Crystals of three elements compared by longitudinal speed of sound and minimum optical phonon frequency

Calculations with SevenNet-0, run in SevenNet, provide the longitudinal speed of sound and minimum optical phonon frequency of the 14 crystals of three elements in the table below.

| crystal | structure | longitudinal speed of sound (km/s) | min. optical phonon at Γ (cm⁻¹) |
|---|---|---|---|
| NiSnSb2 | R3m | 3.09 | 34 |
| Sc2Ge2Te5 | Cm | 3.32 | 32 |
| Mg2TeSe | Pmn2_1 | 4.02 | 44 |
| ZrTaCl6 | Fm-3m | 4.26 | -84 |
| Cu2PtRh | C2/m | 4.61 | 102 |
| Co2RhMo | P3m1 | 4.80 | 52 |
| Ba3V2O7 | I4/mmm | 5.08 | 46 |
| LaScO3 | P2/m | 5.37 | -127 |
| Al5BAs6 | Pmm2 | 5.53 | 64 |
| WMo2Si6 | C222 | 5.82 | 83 |
| ZrNbSi4 | P2/c | 6.29 | 83 |
| ZrMnO3 | R3c | 6.55 | 116 |
| ScInO3 | R3c | 6.61 | 128 |
| NbSiC2 | Cm | 6.88 | 55 |

Of all entries, NbSiC2 has the highest longitudinal speed of sound, at 6.88 km/s, and NiSnSb2 the lowest longitudinal speed of sound, at 3.09 km/s. As a rule, the minimum optical phonon frequency is higher where the longitudinal speed of sound is higher.

LaScO3 runs against this tendency: its longitudinal speed of sound is higher than that of Mg2TeSe (5.37 km/s against 4.02 km/s), yet its minimum optical phonon frequency is lower (-127 cm⁻¹ against 44 cm⁻¹). Crystals that contain silicon, 3 in this table, reach a mean longitudinal speed of sound of 6.33 km/s, while the others average 4.84 km/s. In this table, a negative phonon frequency stands for an imaginary frequency. An imaginary frequency means that the structure is not stable in this form.